## Computed net spin moments per atom for a set of crystals that contain manganese

Table 1 gives calculated values of net spin moments per atom for 12 crystals that contain manganese. The calculations used r2SCAN and were run in GPAW. The crystal structures were relaxed beforehand with PBEsol. Mean atomic masses are fixed by the composition. They do not depend on the calculations.

| crystal | mean atomic mass (u) | net moment per atom (μB) |
|---|---|---|
| Mn2Au3Ir3 (P-4m2) | 159.68 | 1.018 |
| CaMnBi2 (P4/nmm) | 128.24 | 0.000 |
| MnBe3Au3Hg (R3) | 109.18 | 0.000 |
| MnZnCdTe3 (Imm2) | 102.59 | 0.833 |
| MnNiAuGe (F-43m) | 95.81 | 1.084 |
| Mn4Co2SiSn (P-4m2) | 60.55 | 1.737 |
| Mn4GaCo2Si (P-4m2) | 54.43 | 1.631 |
| Mn3GaC (Pm-3m) | 49.31 | 1.268 |
| BaMnO3 (P6_3/mmc) | 48.05 | 0.600 |
| MnSnO3 (R-3) | 44.33 | 0.000 |
| CsKMnF6 (F-43m) | 37.88 | 0.333 |
| MnO (rock salt) | 35.47 | 2.458 |

The net spin moment per atom varies without a clear dependence on the mean atomic mass.